Listed below are 15 crystals of space group Imm2 that contain phosphorus with their density, mean nearest-neighbour distance and band gap, as computed with PBE in the unnamed plane-wave code.

| crystal | density (g/cm³) | mean nearest-neighbour distance (Å) | band gap (eV) |
|---|---|---|---|
| Ga3Bi2P | 6.346 | 2.53 | 0.0 |
| Ta2AsP | 11.610 | 2.56 | 0.0 |
| Ni3Cu3P4Cl4 | 4.329 | 2.26 | 0.0 |
| Ga3Ni3P4Cl4 | 4.168 | 2.32 | 0.0 |
| TaNbAsP | 9.397 | 2.56 | 0.0 |
| Ga3Sb2P | 5.028 | 2.49 | 0.0 |
| AlIn2SbP2 | 4.439 | 2.56 | 0.2 |
| Ga2InAs2P | 4.910 | 2.45 | 0.2 |
| Ga3As2P | 4.754 | 2.42 | 0.6 |
| GaIn2P3 | 4.437 | 2.45 | 0.7 |
| TiSnP2N6 | 3.804 | 1.72 | 0.8 |
| AlIn2P3 | 3.968 | 2.45 | 1.2 |
| Al2InAs2P | 3.974 | 2.45 | 1.3 |
| Al2GaAsP2 | 3.318 | 2.40 | 1.5 |
| Al2Ga2InP5 | 3.510 | 2.41 | 1.5 |

For Ga3As2P 2.42 Å, Ga3Sb2P 2.49 Å, Ga3Bi2P 2.53 Å, which differ only in one element taken from successive periods of the same group, the mean nearest-neighbour distance increases steadily. Where the mean nearest-neighbour distance is larger, the density is mostly higher too. AlIn2SbP2 departs from this tendency: its mean nearest-neighbour distance is larger than that of Ga3Sb2P (2.56 Å against 2.49 Å), yet its density is lower (4.439 g/cm³ against 5.028 g/cm³). Ga3Bi2P and Ta2AsP have nearly the same mean nearest-neighbour distance (2.53 Å and 2.56 Å) but clearly different values of density (6.346 g/cm³ and 11.610 g/cm³).